**Table of formation energy, volume per atom, density and band gap for crystals that contain oxygen**

Here we compare 13 crystals that contain oxygen. For each one the table gives the formation energy, volume per atom, density and band gap. The values come from PBEsol calculations in VASP 6.6.1.

| crystal | formation energy (eV/atom) | volume per atom (Å³) | density (g/cm³) | band gap (eV) |
|---|---|---|---|---|
| SrCaW2O6 (P4/mmm) | -2.435 | 12.4 | 7.948 | 0.00 |
| Ba2SnPbO6 (Fm-3m) | -2.064 | 14.9 | 7.784 | 0.00 |
| RbScRu2O6 (I-42m) | -1.607 | 11.5 | 6.209 | 0.00 |
| Ba2MnIn2O6 (I4/mmm) | -1.906 | 15.2 | 6.503 | 0.00 |
| Mg2CdO3 (P3m1) | -2.086 | 13.3 | 4.350 | 0.33 |
| W3MoO12 (Pmmm) | -2.127 | 13.8 | 6.332 | 0.34 |
| Sc2ZnSiO6 (P-6m2) | -2.774 | 10.9 | 4.250 | 0.61 |
| Ba2HgO3 (C2/c) | -1.932 | 19.0 | 7.638 | 1.31 |
| MgZn2GeO4 (Pm) | -1.622 | 12.7 | 4.786 | 1.59 |
| Li4C2S5O (P1) | -0.736 | 18.0 | 1.758 | 1.69 |
| KNa2AuO2 (I4mm) | -1.090 | 18.2 | 4.777 | 2.01 |
| Mg3CdSn2O8 (Imm2) | -2.137 | 12.2 | 5.356 | 2.02 |
| Ca3V2O8 (C2/m) | -2.916 | 12.8 | 3.482 | 3.39 |

The table shows a trend. The density is usually lower in crystals whose band gap is larger. An exception is Mg3CdSn2O8 against Sc2ZnSiO6. Its band gap is larger (2.02 eV against 0.61 eV), yet its density is higher (5.356 g/cm³ against 4.250 g/cm³).